### Calculated lattice parameter c, mean nearest-neighbour distance and density of crystals of space group P6_3/mmc that contain boron

For 7 crystals of space group P6_3/mmc that contain boron, the lattice parameter c, mean nearest-neighbour distance and density were calculated in SevenNet 0.13.0 with SevenNet-0, and the table collects the results.

```
crystal  c (Å)  mean nearest-neighbour distance (Å)  density (g/cm³)
Ca3BPO3  11.83                                 1.97              2.6
Sr3BPO3  12.85                                 2.07              3.7
VB2      13.33                                 1.91              4.7
MoB2     13.99                                 1.94              7.0
Pb3BPO3  12.02                                 2.06              7.9
TaB2     14.57                                 1.95             11.4
WB2      14.08                                 1.94             12.3
```

Where the density was higher, the lattice parameter c was usually larger too. A counterexample was Pb3BPO3 compared with VB2. Its density of 7.9 g/cm³ exceeded the 4.7 g/cm³ of VB2, but its lattice parameter c of 12.02 Å was smaller than the 13.33 Å of VB2. The smallest lattice parameter c in the table belonged to Ca3BPO3 (11.83 Å), the largest to TaB2 (14.57 Å).

These calculations did not show whether all of these crystals can be made, and some exist only on paper.